For 8 crystals that contain oxygen we calculated the band gap and net spin moment per atom with r2SCAN+rVV10 in the unnamed plane-wave code, and the results are gathered in the table below. Structure relaxation was done separately with PBEsol before the calculations shown here. The mean atomic mass is not a result of the calculations but follows directly from the chemical formula.

| crystal | mean atomic mass (u) | band gap (eV) | net moment per atom (μB) |
|---|---|---|---|
| VNiSbO6 (Cc) | 36.4 | 1.1 | 0.222 |
| VNiBiO6 (Cc) | 46.1 | 0.5 | 0.222 |
| Sr3ZrOsO7 (I4mm) | 54.7 | 0.0 | 0.164 |
| V2O3 (R-3c) | 30.0 | 0.0 | 0.796 |
| Ru2SnPb3O9 (P4/mmm) | 72.4 | 0.0 | 0.273 |
| VNiAsO6 (Cc) | 31.2 | 1.9 | 0.222 |
| BiFeO3 (R3m) | 62.6 | 0.0 | 0.870 |
| Nb2Mn2O7 (C2/m) | 37.1 | 1.5 | 0.909 |

In this table the band gap and the net spin moment per atom show no clear relation to each other. Looking at the net spin moment per atom, the values span from 0.164 μB for Sr3ZrOsO7 to 0.909 μB for Nb2Mn2O7. Averaged over the 3 crystals that contain nickel, the net spin moment per atom is 0.222 μB, compared with 0.602 μB for the rest.